Below are 8 crystals with the hcp structure. For each, the lattice parameter c, maximum zone-centre phonon frequency without LO shift, shear modulus and transverse speed of sound were calculated. The calculations used MACE-MPA-0 in MACE 0.3.16.

| crystal | c (Å) | max. phonon at Γ, no LO shift (cm⁻¹) | shear modulus (GPa) | transverse speed of sound (km/s) |
|---|---|---|---|---|
| Ni | 4.060 | 284 | 83.7 | 3.1 |
| Co | 4.026 | 246 | 92.8 | 3.2 |
| Cu | 4.211 | 236 | 46.2 | 2.3 |
| Sc | 5.108 | 224 | 28.4 | 3.0 |
| Ru | 4.301 | 201 | 215.4 | 4.2 |
| Ag | 4.815 | 146 | 27.5 | 1.7 |
| Au | 4.844 | 129 | 23.0 | 1.1 |
| Hf | 5.058 | 69 | 50.5 | 2.0 |

For Ru, the transverse speed of sound is 4.2 km/s. No other crystal here reaches that. At the other end stands Au, with 1.1 km/s. Crystals with a higher shear modulus mostly have a higher transverse speed of sound as well. Hf is an exception. Its shear modulus is higher than that of Sc, 50.5 GPa against 28.4 GPa. Yet its transverse speed of sound is lower, 2.0 km/s against 3.0 km/s.